We start from a table of 6 point defects in crystals that contain germanium. For each one it gives the substitution energy and maximum atomic spin moment, as calculated with r2SCAN+rVV10 in VASP 6.6.1.

```
crystal,crystal structure,defect,substitution energy (eV),max. spin moment of an atom (μB)
GeBiSb3Se7,P3m1,"Ti-doped, cell of 48 atoms",-2.12,0.86
GeBi2Se4,R3m,"Li-doped, cell of 28 atoms",-1.56,0.19
GeBi2Te4,R-3m,"Ti-doped, cell of 28 atoms",-0.90,0.95
Ge2Sb2Te5,P-3m1,"Ti-doped, cell of 36 atoms",-0.89,1.25
GeBi4Se7,P-3m1,"Sn-doped, cell of 36 atoms",0.30,0.19
PdGeS3,C2/m,"Bi-doped, cell of 30 atoms",1.71,0.22
```

Of the crystals in the table, 3 contain selenium. Their mean maximum atomic spin moment is 0.41 μB, compared with 0.81 μB for all the others. The maximum atomic spin moment does not follow the substitution energy in any clear way for these crystals.

The defect energies assume that atoms are exchanged with the pure elements, and the defects carry no charge.